We calculated the density, minimum optical phonon frequency, shear modulus and volume per atom of 12 crystals that contain nickel with EAM, using LAMMPS, and the results are collected in the following table.

| crystal | density (g/cm³) | min. optical phonon at Γ (cm⁻¹) | shear modulus (GPa) | volume per atom (Å³) |
|---|---|---|---|---|
| FeCo2Ni3 (C2/m) | 8.74 | 159 | 67.43 | 11.08 |
| Co2Ni3Cu2 (Cm) | 8.90 | 120 | 72.41 | 11.22 |
| Fe2Co3Ni (Cm) | 8.50 | 60 | 52.99 | 11.30 |
| Ni3Cu5 (P2/m) | 8.81 | 80 | 61.09 | 11.63 |
| Co6NiPd (Pmm2) | 9.24 | 79 | 60.03 | 11.65 |
| Co2Ni4Pd (R-3m) | 9.33 | 54 | 68.46 | 11.67 |
| Co3NiPdPt (Pmm2) | 12.06 | 66 | 57.47 | 12.32 |
| FeNiPd (Imm2) | 9.68 | 132 | 44.88 | 12.63 |
| Co2NiAg (I4/mmm) | 9.17 | 139 | 41.60 | 12.87 |
| NiCu2Ag (P2/m) | 9.14 | 35 | 22.67 | 13.34 |
| Ni3Pd5 (Cmm2) | 10.80 | 78 | 47.30 | 13.61 |
| NiCuAgPd (Cm) | 9.96 | 90 | 36.02 | 14.03 |

As a rule, though not without exceptions, crystals whose volume per atom is larger have a lower shear modulus. Not all crystals follow this pattern. The volume per atom is larger for Co2Ni4Pd (11.67 Å³) than for Fe2Co3Ni (11.30 Å³), whereas the shear modulus of Co2Ni4Pd (68.46 GPa) is higher than that of Fe2Co3Ni (52.99 GPa). Ni3Pd5 and Co2NiAg likewise do not follow the tendency. With 13.61 Å³, the volume per atom of Ni3Pd5 is larger than the 12.87 Å³ of Co2NiAg, but its shear modulus (47.30 GPa) is higher than that of Co2NiAg (41.60 GPa).